### Computed ionisation energy, minimum direct gap and surface energy in films that contain strontium

Calculations with PBE, performed in VASP, provide the ionisation energy, minimum direct gap and surface energy of the 9 films that contain strontium gathered in the following table.

| crystal | crystal structure | film | ionisation energy (eV) | minimum direct gap (eV) | surface energy (J/m²) |
|---|---|---|---|---|---|
| SrCd2P2(0001) | P-3m1 | 14.6 Å | 4.2 | 0.700 | 0.42 |
| SrI2(100) | Pnma | 12.6 Å | 6.3 | 3.875 | 0.06 |
| BaSrZrHfO6(100) | I-4 | 8.8 Å | 5.7 | 3.664 | 1.11 |
| SrCeO3(11-20) | P3m1 | 3.9 Å | 4.5 | 1.926 | 0.68 |
| Sr2NF(11-20) | R-3m | 3.8 Å | 2.2 | 0.475 | 0.67 |
| BaSrCl2F2(110) | Imma | 6.5 Å | 6.5 | 5.013 | 0.40 |
| NaSrP(10-10) | P-62m | 6.7 Å | 2.8 | 0.364 | 0.70 |
| SrPbF4(11-20) | R-3m | 8.4 Å | 6.4 | 4.950 | 0.35 |
| SrZrO3(100) | Pnma | 8.8 Å | 5.7 | 3.542 | 1.10 |

At one end of the range stands BaSrCl2F2(110), with a minimum direct gap of 5.013 eV, and at the other NaSrP(10-10), with 0.364 eV. On the whole, the minimum direct gap is larger where the ionisation energy is higher, although the trend is not strict. Not every pair follows this pattern. Although NaSrP(10-10) has a higher ionisation energy than Sr2NF(11-20), 2.8 eV versus 2.2 eV, its minimum direct gap of 0.364 eV is smaller than that of Sr2NF(11-20), which is 0.475 eV.